Using the unnamed code with r2SCAN, I obtained the band gap, volume per atom and density of 12 crystals of space group C2/m that contain sodium, listed in the table below. Unlike the other columns, the mean atomic mass was not calculated but obtained from the formula.

```
crystal       band gap (eV)  volume per atom (Å³)  density (g/cm³)  mean atomic mass (u)
NaLi3H8Cl4O4            6.0                 11.84            1.807                 12.88
Na                      0.0                 37.73            1.012                 22.99
NaFeO2                  1.1                 10.53            4.369                 27.71
Na2GaCoO4               2.0                  9.74            5.085                 29.83
Na2CoSnO4               1.3                 11.32            5.275                 35.95
Na2Cu2TeO6              1.6                 12.27            4.882                 36.06
Na7Ag2P3                0.6                 36.69            1.771                 39.13
NaCu7O4                 1.1                 13.51            5.449                 44.32
Na2In3AgS6              1.3                 20.57            4.647                 57.56
NaLi2Bi3S6              1.8                 22.37            5.296                 71.35
NaSn2As2                0.0                 26.02            5.237                 82.05
NaAu7O4                 0.9                 17.86           11.357                122.15
```

The volume per atom and the band gap mostly move in opposite directions in this table: a larger volume per atom usually goes with a smaller band gap. This does not hold for NaLi2Bi3S6 and NaFeO2. Although the volume per atom of NaLi2Bi3S6 is larger (22.37 Å³ compared with 10.53 Å³), its band gap of 1.8 eV is larger than the 1.1 eV of NaFeO2.